### Point defects in crystals that contain silicon: substitution energy, distance to the site's neighbours and change in volume per atom

We used MACE 0.3.16 with MACE-MPA-0 to calculate the substitution energy, distance to the site's neighbours and change in volume per atom of 11 point defects in crystals that contain silicon. The table shows what came out.

\begin{tabular}{lrrrrr}
\hline
crystal & crystal structure & defect & substitution energy (eV) & mean distance to neighbours (Å) & change in volume (\%) \\
\hline
Co3RhSi4 & R3 & As-doped, cell of 32 atoms & 1.249 & 2.64 & 0.86 \\
Si3GeO8 & Immm & Ag-doped, cell of 36 atoms & 10.099 & 2.02 & 3.56 \\
W3MoSi8 & P2/m & As-doped, cell of 24 atoms & 1.486 & 2.67 & 0.93 \\
Ti8Si7Ge & Pmmm & Ga-doped, cell of 32 atoms & 0.255 & 2.77 & 0.00 \\
TiMoSi & Ima2 & Ga-doped, cell of 24 atoms & 1.007 & 2.59 & 0.78 \\
NiRuSi4 & P4/mmm & Ir-doped, cell of 24 atoms & -0.511 & 2.47 & 0.24 \\
NiSi & Pnma & Ga-doped, cell of 32 atoms & 0.299 & 2.49 & 0.69 \\
Si5GeN8 & Pm & S-doped, cell of 28 atoms & 2.900 & 2.11 & 3.50 \\
Si5Ge3Sn6 & Cm & Al-doped, cell of 28 atoms & 0.222 & 2.66 & -1.09 \\
Si9Ge3N16 & P1 & C-doped, cell of 28 atoms & 2.696 & 1.80 & 1.11 \\
PtSi & Pnma & Al-doped, cell of 32 atoms & 1.802 & 2.66 & 0.20 \\
\hline
\end{tabular}

Of all the crystals in the table, Ag-doped Si3GeO8 has the highest substitution energy (10.099 eV) and Ir-doped NiRuSi4 the lowest (−0.511 eV). Crystals with a larger change in volume per atom mostly also have a higher substitution energy. This does not hold for Ga-doped TiMoSi and Al-doped PtSi, though: the change in volume per atom of Ga-doped TiMoSi is larger (0.78 % compared with 0.20 %), yet its substitution energy is lower than that of Al-doped PtSi (1.007 eV compared with 1.802 eV). Ag-doped Si3GeO8 and S-doped Si5GeN8 have nearly the same change in volume per atom (3.56 % and 3.50 %), but their substitution energies are clearly different (10.099 eV and 2.900 eV).

The defects are neutral, and their energies refer to atoms exchanged with the pure elements.